# Calculated minimum direct gaps of crystals of space group P3m1

For 9 crystals of space group P3m1, the table gives the minimum direct gaps as calculated with PW91 in VASP 6.6.1. Before the calculations, each structure was relaxed with PBE. Mean atomic masses are taken from the formulas, not from the calculations.

\begin{tabular}{lrr}
\hline
crystal & mean atomic mass (u) & minimum direct gap (eV) \\
\hline
NaBiTe2 & 121.8 & 1.107 \\
MgCdTe2 & 98.0 & 1.263 \\
TiSiC2 & 25.0 & 1.378 \\
AlBN2 & 16.5 & 4.900 \\
Hf2Si3C5 & 50.1 & 1.176 \\
SnPb2Se2S & 120.5 & 0.173 \\
SiC & 20.0 & 3.124 \\
CaZnCd2O4 & 49.3 & 0.646 \\
Ti2Si3C5 & 24.0 & 1.155 \\
\hline
\end{tabular}

A larger minimum direct gap mostly goes with a lower mean atomic mass. Against this tendency, MgCdTe2 has a larger minimum direct gap than CaZnCd2O4 (1.263 eV and 0.646 eV) and still a higher mean atomic mass (98.0 u and 49.3 u). The minimum direct gap ranges from 0.173 eV for SnPb2Se2S to 4.900 eV for AlBN2.